For 7 films that contain ruthenium, the work function and density of states near the Fermi level were calculated with optB88-vdW using CP2K and are given below. Structural relaxation was done separately, with PBEsol, before these calculations.

| crystal | crystal structure | film | work function (eV) | DOS within 0.2 eV of the Fermi level (states/eV per atom) |
|---|---|---|---|---|
| RuMoN2(11-20) | P6_3/mmc | 5.7 Å | 4.756 | 0.612 |
| GaRu3(0001) | P6_3/mmc | 6.5 Å | 5.060 | 1.264 |
| AlRu3(010) | Immm | 8.6 Å | 5.007 | 1.078 |
| SrHfRu4Si4(010) | C2/m | 6.2 Å | 4.404 | 0.635 |
| Ru3Re(0001) | P6_3/mmc | 4.3 Å | 5.221 | 1.206 |
| Al4CuRu(100) | I422 | 11.9 Å | 4.350 | 0.488 |
| RhRu2(001) | Cmcm | 8.5 Å | 5.351 | 1.231 |

Among these crystals, the work function is largest for RhRu2(001), at 5.351 eV, and smallest for Al4CuRu(100), at 4.350 eV. In general, the density of states near the Fermi level is higher where the work function is larger. The tendency fails for RuMoN2(11-20) and SrHfRu4Si4(010). Although RuMoN2(11-20) has the larger work function, 4.756 eV against 4.404 eV, its density of states near the Fermi level of 0.612 states/eV per atom is lower than the 0.635 states/eV per atom of SrHfRu4Si4(010).